Table of estimated Vickers hardness, longitudinal speed of sound, entropy at 298 K and heat capacity at 300 K for elemental crystals

Below are calculated values of the estimated Vickers hardness, longitudinal speed of sound, entropy at 298 K and heat capacity at 300 K for 8 elemental crystals. The method is PBEsol, and the program is VASP.

| crystal | estimated Vickers hardness (GPa) | longitudinal speed of sound (km/s) | entropy at 298 K (J/(K·mol of atoms)) | isobaric heat capacity at 300 K (J/(K·mol of atoms)) |
|---|---|---|---|---|
| C (P6_3/mmc) | 80.45 | 18.123 | 2.4 | 6 |
| Si (diamond) | 9.30 | 8.701 | 19.7 | 20 |
| Si (P6_3/mmc) | 9.16 | 8.669 | 19.9 | 20 |
| Si (Cmcm) | 7.02 | 8.152 | 20.9 | 20 |
| Ge (Cmcm) | 5.71 | 4.722 | 33.7 | 23 |
| Ge (P4_2/mnm) | 5.21 | 4.716 | 33.1 | 23 |
| Ge (P4_32_12) | 7.20 | 4.594 | 34.9 | 23 |
| Sn (Cmcm) | 2.68 | 3.379 | 45.5 | 24 |

At the top of the range in longitudinal speed of sound stands C, with 18.123 km/s. At the bottom stands Sn, with 3.379 km/s. The longitudinal speed of sound and the entropy at 298 K tend to move in opposite directions. Where the longitudinal speed of sound is higher, the entropy at 298 K is mostly lower. Ge (Cmcm) and Ge (P4_2/mnm) go against this tendency. The longitudinal speed of sound of Ge (Cmcm) is higher, 4.722 km/s against 4.716 km/s. Yet its entropy at 298 K is higher, 33.7 J/(K·mol of atoms) against 33.1 J/(K·mol of atoms).